Exercise: comparing minimum direct gaps across crystals of space group P-6m2

For this exercise, 6 crystals of space group P-6m2 were calculated with PBE in VASP 6.6.1, and the table gives their minimum direct gaps. A relaxation with PBE+D3(BJ) preceded these calculations and provided the crystal structures. No calculation is needed for the mean atomic mass, which is determined by the formula alone.

| crystal | minimum direct gap (eV) | mean atomic mass (u) |
|---|---|---|
| AlB3N4 | 3.53 | 14.43 |
| WSeS | 1.54 | 98.29 |
| WMoSe4 | 1.33 | 99.28 |
| AlB3P4 | 0.78 | 22.91 |
| WMoSe2S2 | 0.71 | 83.64 |
| AlB3As4 | 0.61 | 44.89 |

The mean atomic mass does not follow the minimum direct gap in any clear way for these crystals. When one element is replaced by the one below it in the periodic table, the minimum direct gap goes down each time (AlB3N4 3.53 eV, AlB3P4 0.78 eV, AlB3As4 0.61 eV). Of the crystals in the table, AlB3N4 has the largest minimum direct gap, 3.53 eV, and AlB3As4 the smallest, 0.61 eV.